For 9 crystals of two elements, the formation energy and mean nearest-neighbour distance were calculated with PBE, using CP2K. The results are collected in the table that follows.

```json
[
  {"crystal": "LaZn2", "structure": "cubic Laves", "formation energy (eV/atom)": -0.31, "mean nearest-neighbour distance (Å)": 3.008},
  {"crystal": "PtSb2", "structure": "P-3m1", "formation energy (eV/atom)": -0.26, "mean nearest-neighbour distance (Å)": 2.726},
  {"crystal": "In3Ni2", "structure": "P-3m1", "formation energy (eV/atom)": -0.15, "mean nearest-neighbour distance (Å)": 2.664},
  {"crystal": "TiCu", "structure": "P4/nmm", "formation energy (eV/atom)": -0.14, "mean nearest-neighbour distance (Å)": 2.616},
  {"crystal": "Ge15C", "structure": "Amm2", "formation energy (eV/atom)": 0.15, "mean nearest-neighbour distance (Å)": 2.374},
  {"crystal": "HfO2", "structure": "P2_1/c", "formation energy (eV/atom)": -3.62, "mean nearest-neighbour distance (Å)": 2.066},
  {"crystal": "Ga4C", "structure": "P-43m", "formation energy (eV/atom)": 0.50, "mean nearest-neighbour distance (Å)": 2.065},
  {"crystal": "MoB2", "structure": "P6_3/mmc", "formation energy (eV/atom)": -0.44, "mean nearest-neighbour distance (Å)": 1.939},
  {"crystal": "VO2", "structure": "I4_1/amd", "formation energy (eV/atom)": -2.31, "mean nearest-neighbour distance (Å)": 1.929}
]
```

Among these crystals, LaZn2 has the largest mean nearest-neighbour distance, at 3.008 Å, and VO2 the smallest, at 1.929 Å. Within this set, mean nearest-neighbour distance and formation energy vary without an evident link. Although their mean nearest-neighbour distances are almost equal (2.066 Å for HfO2, 2.065 Å for Ga4C), the two differ markedly in formation energy, at -3.62 eV/atom and 0.50 eV/atom.